# Table of density of states near the Fermi level, net spin moment per atom and degree of spin polarisation near the Fermi level for crystals that contain boron

The table lists the density of states near the Fermi level, net spin moment per atom and degree of spin polarisation near the Fermi level of 10 crystals that contain boron, calculated with r2SCAN in the unnamed plane-wave code. The structures used here come from an earlier relaxation with PBE.

```json
[
  {"crystal": "Zn2Fe6BN (P4/mmm)", "DOS within 0.2 eV of the Fermi level (states/eV per atom)": 0.67, "net moment per atom (μB)": 1.39, "degree of spin polarisation (%)": 64.64},
  {"crystal": "FeCoB2 (P2_1/m)", "DOS within 0.2 eV of the Fermi level (states/eV per atom)": 0.47, "net moment per atom (μB)": 0.31, "degree of spin polarisation (%)": 54.03},
  {"crystal": "FeCoB2 (Pmn2_1)", "DOS within 0.2 eV of the Fermi level (states/eV per atom)": 0.44, "net moment per atom (μB)": 0.32, "degree of spin polarisation (%)": 51.37},
  {"crystal": "Zn2Co6BN (P4/mmm)", "DOS within 0.2 eV of the Fermi level (states/eV per atom)": 0.50, "net moment per atom (μB)": 0.81, "degree of spin polarisation (%)": 48.89},
  {"crystal": "Al2CoB6 (R-3m)", "DOS within 0.2 eV of the Fermi level (states/eV per atom)": 0.20, "net moment per atom (μB)": 0.25, "degree of spin polarisation (%)": 34.32},
  {"crystal": "Mn2WB4 (Immm)", "DOS within 0.2 eV of the Fermi level (states/eV per atom)": 0.29, "net moment per atom (μB)": 0.59, "degree of spin polarisation (%)": 28.77},
  {"crystal": "Al2FeB6 (R-3m)", "DOS within 0.2 eV of the Fermi level (states/eV per atom)": 0.19, "net moment per atom (μB)": 0.26, "degree of spin polarisation (%)": 6.22},
  {"crystal": "MnAl2B6 (R-3m)", "DOS within 0.2 eV of the Fermi level (states/eV per atom)": 0.23, "net moment per atom (μB)": 0.34, "degree of spin polarisation (%)": 6.09},
  {"crystal": "FePdB2 (I-4m2)", "DOS within 0.2 eV of the Fermi level (states/eV per atom)": 0.41, "net moment per atom (μB)": 0.36, "degree of spin polarisation (%)": 5.39},
  {"crystal": "VFeB2 (Amm2)", "DOS within 0.2 eV of the Fermi level (states/eV per atom)": 0.45, "net moment per atom (μB)": 0.55, "degree of spin polarisation (%)": 2.59}
]
```

Zn2Fe6BN has the largest net spin moment per atom in the table (1.39 μB). The smallest net spin moment per atom is found for Al2CoB6 (0.25 μB). Crystals with a higher density of states near the Fermi level tend to have a larger net spin moment per atom. FeCoB2 (P2_1/m) and Mn2WB4 run against this tendency. Although the density of states near the Fermi level of FeCoB2 (P2_1/m) is higher, 0.47 states/eV per atom as against 0.29 states/eV per atom, its net spin moment per atom (0.31 μB) is smaller than that of Mn2WB4 (0.59 μB). Among the 3 crystals that contain aluminium, the net spin moment per atom averages 0.28 μB, and among the others it averages 0.62 μB.